The following table contains volume per atom and density for 12 crystals of space group R3m. The values were calculated with the chgnet package at the CHGNet 0.3.0 level. No calculation is required for the mean atomic mass, which is determined by the formula.

<table>
<tr><th>crystal</th><th>volume per atom (Å³)</th><th>density (g/cm³)</th><th>mean atomic mass (u)</th></tr>
<tr><td>Si3C</td><td>14.09</td><td>2.84</td><td>24</td></tr>
<tr><td>Si6SnC7</td><td>11.22</td><td>3.92</td><td>27</td></tr>
<tr><td>LiMnO2</td><td>9.89</td><td>3.94</td><td>23</td></tr>
<tr><td>Si3Ge4Sn</td><td>23.81</td><td>4.30</td><td>62</td></tr>
<tr><td>Al2GaIn2As5</td><td>25.82</td><td>4.68</td><td>73</td></tr>
<tr><td>Ga2PN</td><td>16.22</td><td>4.72</td><td>46</td></tr>
<tr><td>ZnTe</td><td>29.67</td><td>5.40</td><td>96</td></tr>
<tr><td>GaInCuO4</td><td>11.99</td><td>6.17</td><td>45</td></tr>
<tr><td>SrZrHfSnO6</td><td>14.81</td><td>6.41</td><td>57</td></tr>
<tr><td>Zr3TiZn8</td><td>16.53</td><td>7.07</td><td>70</td></tr>
<tr><td>MnFe2Co</td><td>10.66</td><td>8.78</td><td>56</td></tr>
<tr><td>HfVCN</td><td>10.48</td><td>10.12</td><td>64</td></tr>
</table>

Where the volume per atom is larger, the mean atomic mass is, as a rule, higher too. Against this trend, the mean atomic mass of Si3C (24 u) is lower than that of HfVCN (64 u), even though the volume per atom of Si3C (14.09 Å³) is larger than that of HfVCN (10.48 Å³). When the 3 crystals that contain carbon are taken separately, their mean volume per atom is 11.93 Å³, against 17.71 Å³ for all others.

Calculations of this kind do not show whether all of these crystals can be made. Some of them exist only on paper.